## Crystals of four elements: density, density of states near the Fermi level, volume per atom and formation energy

What follows are the calculated density, density of states near the Fermi level, volume per atom and formation energy of 9 crystals of four elements. The method was PBEsol, and the program was VASP 6.6.1.

| crystal | structure | density (g/cm³) | DOS within 0.2 eV of the Fermi level (states/eV per atom) | volume per atom (Å³) | formation energy (eV/atom) |
|---|---|---|---|---|---|
| Mn3GaCo3Pb | P4mm | 9.885 | 1.135 | 12.99 | 0.19 |
| TiMoSnC | Pmm2 | 6.577 | 1.109 | 17.33 | 0.75 |
| Cu4HgSe2S3 | Cm | 6.116 | 0.764 | 19.25 | -0.14 |
| MnNiSeS | Pmc2_1 | 5.489 | 0.425 | 16.99 | -0.35 |
| TiTa2Nb2N5 | P-6m2 | 10.585 | 0.311 | 10.44 | -1.42 |
| HfNb3WC5 | R3m | 10.532 | 0.306 | 11.05 | -0.57 |
| Nb2AlCN2 | I4mm | 6.908 | 0.267 | 10.13 | -0.97 |
| AlIn2Sb2N | P3m1 | 5.559 | 0.216 | 25.60 | 0.07 |
| PdPt5SiGe2 | Amm2 | 15.619 | 0.212 | 14.83 | -0.53 |

The volume per atom spans a range from 10.13 Å³ for Nb2AlCN2 to 25.60 Å³ for AlIn2Sb2N. As a rule, the formation energy is higher where the volume per atom is larger. Cu4HgSe2S3 and Mn3GaCo3Pb go against this tendency. Cu4HgSe2S3 has the larger volume per atom, 19.25 Å³ against 12.99 Å³. Yet its formation energy is lower, -0.14 eV/atom against 0.19 eV/atom. Crystals that contain niobium number 3 here. They have a mean volume per atom of 10.54 Å³, while the others have one of 17.83 Å³.